### Computed values of density of states near the Fermi level and Fermi velocity for crystals with the rock-salt structure

The following table contains density of states near the Fermi level and Fermi velocity for 8 crystals with the rock-salt structure. The values were calculated with SIESTA 5.4.2 at the AM05 level. All crystal structures had first been relaxed with PBEsol before the values were calculated. Unlike the other values, the mean atomic mass follows from the chemical formula.

| crystal | DOS within 0.2 eV of the Fermi level (states/eV per atom) | mean atomic mass (u) | mean Fermi velocity (×10⁵ m/s) |
|---|---|---|---|
| FeAs | 1.552 | 65 | 2.9 |
| FeSi | 1.413 | 42 | 2.5 |
| MnN | 0.604 | 34 | 5.1 |
| NbN | 0.483 | 53 | 8.4 |
| TaN | 0.409 | 97 | 9.7 |
| TiN | 0.395 | 31 | 7.5 |
| ZrN | 0.322 | 53 | 10.5 |
| HfN | 0.295 | 96 | 11.2 |

Among the crystals listed, FeAs has the highest density of states near the Fermi level, at 1.552 states/eV per atom, and HfN the lowest, at 0.295 states/eV per atom. Crystals with a higher Fermi velocity tend to have a lower density of states near the Fermi level. Against this trend, the density of states near the Fermi level of FeAs (1.552 states/eV per atom) is higher than that of FeSi (1.413 states/eV per atom), even though the Fermi velocity of FeAs (2.9 ×10⁵ m/s) is higher than that of FeSi (2.5 ×10⁵ m/s). When one element is replaced by its heavier group homologues, as in TiN 0.395 states/eV per atom, ZrN 0.322 states/eV per atom, HfN 0.295 states/eV per atom, the density of states near the Fermi level is found to decrease at each step.